The band gap, ionisation energy and electron affinity in this table came from WC calculations run in PySCF, one for each of the 8 films that contain tellurium. The geometries came from an earlier relaxation with PBE.

```
crystal         crystal structure                     film  band gap (eV)  ionisation energy (eV)  electron affinity (eV)
Hg2TeSe(11-20)               P3m1                    4.6 Å           1.73                   5.348                   3.618
Zn3TeSe2(110)                   –  12 Å, Te at the surface           1.29                   5.064                   3.770
GeSnTeS(010)                   Cm                    4.2 Å           1.04                   4.832                   3.789
Ge2TeS(010)                    Cm                    8.1 Å           0.94                   4.888                   3.949
Cd2TeSe(11-20)               P3m1                   11.3 Å           1.17                   5.244                   4.072
Ge4SnTe4S(010)                 Cm                    6.3 Å           0.65                   4.918                   4.269
Pb3TeSe2(010)                C2/m                   20.2 Å           0.33                   4.659                   4.327
PbTe(110)               rock salt                   11.6 Å           0.28                   4.618                   4.336
```

As a tendency rather than a strict rule, the crystals with the larger electron affinities had the smaller band gaps. Cd2TeSe(11-20) and GeSnTeS(010) were among the cases that broke the trend. With 4.072 eV, Cd2TeSe(11-20) had an electron affinity that was larger than the 3.789 eV of GeSnTeS(010), and still its band gap of 1.17 eV was larger than the 1.04 eV of GeSnTeS(010). For band gap, the range ran from 0.28 eV for PbTe(110) up to 1.73 eV for Hg2TeSe(11-20).